### Computed minimum direct gap, electron affinity and mean nearest-neighbour distance across films with (010) faces that contain nitrogen

We report the minimum direct gap, electron affinity and mean nearest-neighbour distance of 18 films with (010) faces that contain nitrogen, calculated at the PBEsol level with Quantum ESPRESSO.

```
crystal,crystal structure,film,minimum direct gap (eV),electron affinity (eV),mean nearest-neighbour distance (Å)
ZnSiN2(010),Pna2_1,6.2 Å,2.731,3.7,1.755
B4PN3(010),Cm,5.4 Å,2.544,3.2,1.485
GaAlN2(010),Pmc2_1,5.4 Å,2.534,3.5,1.834
Na3PN2O6(010),Imm2,10.5 Å,2.409,2.9,1.608
MgGeN2(010),Pna2_1,13.2 Å,2.237,3.3,1.888
SrSiN2(010),P2_1/c,10.9 Å,2.179,1.6,1.907
ScGaN2(010),Pmc2_1,11.8 Å,1.853,2.2,1.976
Ti2N2O(010),Cc,7.7 Å,1.788,4.6,1.868
ScAlInN3(010),Imm2,8.9 Å,1.624,2.8,2.121
ZnGeN2(010),P2_1/c,15.9 Å,1.529,4.3,1.873
Y2AlGaN4(010),Cm,8.7 Å,1.514,2.2,1.961
GaIn3N4(010),Cm,3.4 Å,1.388,4.2,1.944
Ga3InN4(010),Cm,6.5 Å,1.290,4.4,1.909
Sc5GaN6(010),C2/m,9.4 Å,1.130,2.8,2.067
AlGaPN(010),Cm,7.0 Å,0.968,3.9,1.983
CaLiN(010),Pnma,5.4 Å,0.612,2.7,2.079
Sc3AlN4(010),C2/m,7.7 Å,0.582,2.9,2.034
Y2Sc3N5(010),Immm,4.6 Å,0.451,2.7,2.155
```

In this set, the minimum direct gap spans 0.451 eV (Y2Sc3N5(010)) to 2.731 eV (ZnSiN2(010)). Crystals with a larger mean nearest-neighbour distance tend to have a smaller minimum direct gap. ScAlInN3(010) and Ga3InN4(010) go against this trend: ScAlInN3(010) has the larger mean nearest-neighbour distance of the two (2.121 Å against 1.909 Å), yet its minimum direct gap is larger (1.624 eV against 1.290 eV). For the 5 crystals that contain scandium, the minimum direct gap averages 1.128 eV. The other crystals average 1.825 eV. With almost equal mean nearest-neighbour distances of 1.888 Å and 1.909 Å, MgGeN2(010) and Ga3InN4(010) still differ clearly in minimum direct gap: 2.237 eV against 1.290 eV.